### Density and minimum direct gap of crystals that contain silicon, calculated values

The following table holds 15 crystals that contain silicon together with their density and minimum direct gap, all calculated by me with PBEsol in VASP.

\begin{tabular}{lrr}
\hline
crystal & density (g/cm³) & minimum direct gap (eV) \\
\hline
Si2Ge3SnN8 (Imm2) & 6.040 & 2.232 \\
BeAl2SiAs4 (I-42m) & 3.884 & 1.046 \\
TiSi3O8 (Pmmm) & 4.220 & 1.055 \\
MgSiP2 (I-42d) & 2.292 & 1.146 \\
Cd2SiSnO6 (R3) & 6.647 & 1.678 \\
Hf2SiPbO8 (Imm2) & 8.606 & 1.030 \\
HfSiGe2O8 (C2) & 3.914 & 4.333 \\
Hf2TiSiO8 (Cmm2) & 7.282 & 2.109 \\
SiGe (P-3m1) & 3.929 & 0.611 \\
BaNa2SiSe4 (I-42m) & 3.994 & 2.171 \\
TaInSi2O8 (I-4m2) & 6.247 & 3.979 \\
Hf2SiPbO8 (Pm) & 8.591 & 1.421 \\
Zr2HfSiO8 (Cm) & 5.627 & 3.656 \\
InSi2SbO8 (I-4m2) & 5.411 & 1.198 \\
LaScSi2O7 (C2) & 4.187 & 4.920 \\
\hline
\end{tabular}

I looked for a connection between the density and the minimum direct gap but see none that is clear. I average the density separately: 6.804 g/cm³ for the 5 crystals that contain hafnium, and 4.685 g/cm³ for the rest. In this table Hf2SiPbO8 (Imm2) has the highest density, 8.606 g/cm³, and MgSiP2 the lowest, 2.292 g/cm³.